The table lists the substitution energy, distance to the site's neighbours and change in volume per atom of 18 nitrogen-doped crystals, calculated with SevenNet-0 in SevenNet.

| crystal | crystal structure | defect | substitution energy (eV) | mean distance to neighbours (Å) | change in volume (%) |
|---|---|---|---|---|---|
| LaC2 | I4/mmm | N-doped, cell of 24 atoms | −1.3 | 1.3289 | −0.72 |
| LiO | P6_3/mmc | N-doped, cell of 32 atoms | 3.0 | 1.3814 | 0.35 |
| SiO2 | I-42d | N-doped, cell of 24 atoms | 5.3 | 1.6806 | 2.89 |
| ZrHfSi2O8 | I-4 | N-doped, cell of 24 atoms | 5.0 | 1.7501 | 0.61 |
| YNbSi2O8 | I-4 | N-doped, cell of 24 atoms | 4.4 | 1.7843 | 1.26 |
| CaCu2O3 | Pmmn | N-doped, cell of 48 atoms | 3.6 | 1.8020 | −0.35 |
| SiC | R3m | N-doped, cell of 40 atoms | −1.5 | 1.9080 | −0.48 |
| PtIrO4 | P-42_1m | N-doped, cell of 24 atoms | 2.7 | 1.9400 | 0.13 |
| TiO2 | Pbcn | N-doped, cell of 24 atoms | 4.4 | 1.9475 | 0.99 |
| Al2AsP | P-4m2 | N-doped, cell of 32 atoms | 0.2 | 1.9952 | −3.92 |
| MgCu2O3 | Pmmn | N-doped, cell of 48 atoms | 3.4 | 2.0017 | −0.27 |
| Ba2ZrNbO6 | P4/mmm | N-doped, cell of 40 atoms | 2.4 | 2.0109 | 0.02 |
| Li3ClO | Pm-3m | N-doped, cell of 40 atoms | 5.4 | 2.0354 | 1.63 |
| ScTaO4 | I-4m2 | N-doped, cell of 30 atoms | 4.8 | 2.0543 | 0.40 |
| Mg4ZnHgSe2S4 | Cm | N-doped, cell of 24 atoms | 2.7 | 2.0580 | −3.72 |
| MgSb2O6 | P4_2/mnm | N-doped, cell of 36 atoms | 4.7 | 2.0927 | 0.74 |
| Mg3ZnO4 | R-3m | N-doped, cell of 32 atoms | 4.3 | 2.1149 | 0.19 |
| La2O3 | C2/m | N-doped, −4.5% biaxial strain in the (11-20) plane, cell of 25 atoms | 5.0 | 2.8843 | 0.66 |

N-doped Li3ClO has the highest substitution energy in the table, 5.4 eV. N-doped SiC has the lowest substitution energy, −1.5 eV. Where the substitution energy is higher, the change in volume per atom tends to be larger as well. N-doped ZrHfSi2O8 and N-doped YNbSi2O8 go against it. Although the substitution energy of N-doped ZrHfSi2O8 (5.0 eV) is higher than that of N-doped YNbSi2O8 (4.4 eV), its change in volume per atom (0.61 %) is smaller than the 1.26 % of N-doped YNbSi2O8. Compare N-doped CaCu2O3 with N-doped PtIrO4 as well. The substitution energy of N-doped CaCu2O3 is higher (3.6 eV versus 2.7 eV), while its change in volume per atom is smaller (−0.35 % versus 0.13 %), which is another exception. The mean substitution energy is 4.2 eV among the 14 crystals that contain oxygen and 0.0 eV among the rest.

Neutral defects only, with energies for exchange of atoms with the pure elements.